Collected here are the substitution energy, maximum atomic spin moment and distance to the site's neighbours of 9 gold-doped crystals. None of the values is taken from experiment, since each was obtained in an r2SCAN calculation with the unnamed plane-wave code.

```
crystal     crystal structure                      defect  substitution energy (eV)  max. spin moment of an atom (μB)  mean distance to neighbours (Å)
MgHgS2                     Cm  Au-doped, cell of 32 atoms                       4.3                               0.3                           2.5329
MgCN2                P6_3/mmc  Au-doped, cell of 72 atoms                       6.4                               0.4                           2.3666
BiFeO3                    R3c  Au-doped, cell of 40 atoms                       5.2                               3.9                           2.1740
FeNi3              Cu3Au type  Au-doped, cell of 32 atoms                       0.9                               3.2                           2.5724
MgCdSiSnO6                 R3  Au-doped, cell of 40 atoms                       8.3                               0.5                           2.3173
MgSiO3                    R-3  Au-doped, cell of 70 atoms                       8.9                               0.5                           2.2513
MnNi                CsCl type  Au-doped, cell of 32 atoms                       0.7                               3.9                           2.6267
ZrO2                   P2_1/c  Au-doped, cell of 24 atoms                      12.9                               0.4                           2.2243
MgIn4HgS8               F-43m  Au-doped, cell of 56 atoms                       1.4                               0.2                           2.4731
```

The distance to the site's neighbours spans a range from 2.1740 Å for Au-doped BiFeO3 up to 2.6267 Å for Au-doped MnNi. The substitution energy and the distance to the site's neighbours broadly move in opposite directions, so that crystals whose substitution energy is higher usually have a smaller distance to the site's neighbours.

An exception to the trend appears when Au-doped MgCdSiSnO6 is compared with Au-doped BiFeO3. The substitution energy of Au-doped MgCdSiSnO6, 8.3 eV, is higher than that of Au-doped BiFeO3, 5.2 eV, and still its distance to the site's neighbours is larger, 2.3173 Å against 2.1740 Å. For the 4 crystals that contain oxygen, the mean distance to the site's neighbours is 2.2417 Å, and for all other crystals in the table it is 2.5143 Å. The defects are neutral, and their energies refer to atoms exchanged with the pure elements.